Table of calculated band gaps: crystals that contain lanthanum

Listed below are the band gaps of 12 crystals that contain lanthanum, as calculated with rSCAN in VASP 6.6.1. The geometries used here had been obtained beforehand by relaxation with PBE. No calculation is required for the mean atomic mass, which is determined by the formula. It should be kept in mind that such calculations do not establish whether each of these crystals can be synthesized. Some are known only as computed structures.

| crystal | structure | mean atomic mass (u) | band gap (eV) |
|---|---|---|---|
| LaYSc2O6 | R32 | 41.4 | 4.51 |
| LaScAl2O6 | P-3m1 | 33.4 | 4.12 |
| LaYGa2O6 | P4/mmm | 46.3 | 3.49 |
| LaTaGe2O8 | I-4m2 | 49.4 | 3.44 |
| LaAl2BiO6 | Imm2 | 49.8 | 3.37 |
| LaTaSi2O8 | I-4m2 | 42.0 | 3.35 |
| La2MgO4 | I4/mmm | 52.3 | 2.90 |
| LaFeBi2O6 | R3 | 70.9 | 1.89 |
| LaNbO4 | P-4m2 | 49.3 | 1.70 |
| KLaIrO4 | I4mm | 62.0 | 0.00 |
| LaRu3Si2 | P6/mmm | 83.0 | 0.00 |
| LaPb2PS6 | C2/m | 77.7 | 0.00 |

Across the table, a larger band gap mostly coincides with a lower mean atomic mass. Counter to the trend, LaTaGe2O8 shows a mean atomic mass of 49.4 u, which is higher than the 42.0 u found for LaTaSi2O8, even though LaTaGe2O8 has the larger band gap (3.44 eV against 3.35 eV).